Using GPAW with r2SCAN, we calculated the density, volume per atom and band gap of 17 crystals that contain iodine. The table summarizes the values. The mean atomic mass is taken from the formula of each crystal and was not calculated.

```
crystal          structure  mean atomic mass (u)  density (g/cm³)  volume per atom (Å³)  band gap (eV)
KNaHI                 P4mm                  47.5              2.5                31.851            4.0
LiI              rock salt                  66.9              4.0                27.450            5.0
LiI               wurtzite                  66.9              3.3                33.307            5.0
Na3LiI4              Pm-3m                  72.9              3.7                32.407            4.5
Rb2IBr              P4/mmm                  94.4              3.4                46.458            4.6
BaZrPI                 R3m                  96.6              5.4                29.654            0.0
CsGeIBr2            P4/mmm                  98.4              4.5                36.679            0.5
Ag2IBr              P4/mmm                 105.6              6.6                26.669            1.0
KCdI3     cubic perovskite                 106.4              4.2                41.864            0.2
Na2HgI4                I-4                 107.7              4.0                44.206            2.7
CsNiI3            P6_3/mmc                 114.5              4.9                38.702            1.5
AgI              rock salt                 117.4              6.7                28.892            1.2
Cs2ZrI6              Fm-3m                 124.3              4.5                45.942            2.1
Cs2TeI6              Fm-3m                 128.3              4.6                46.787            1.6
CsI3                  Pnma                 128.4              4.3                50.144            2.1
Cs2HfI6              Fm-3m                 134.0              4.9                45.790            2.5
PdPtSbI               P3m1                 137.5              9.8                23.324            0.0
```

The 3 crystals that contain lithium have a mean band gap of 4.8 eV. For the others, the mean is 1.7 eV. In most cases, a higher density goes together with a smaller band gap. One exception: Cs2HfI6 has a higher density than KCdI3 (4.9 g/cm³ against 4.2 g/cm³), while the band gap of Cs2HfI6 is larger (2.5 eV against 0.2 eV). The calculations do not establish that every crystal here can be made, and a few exist only on paper.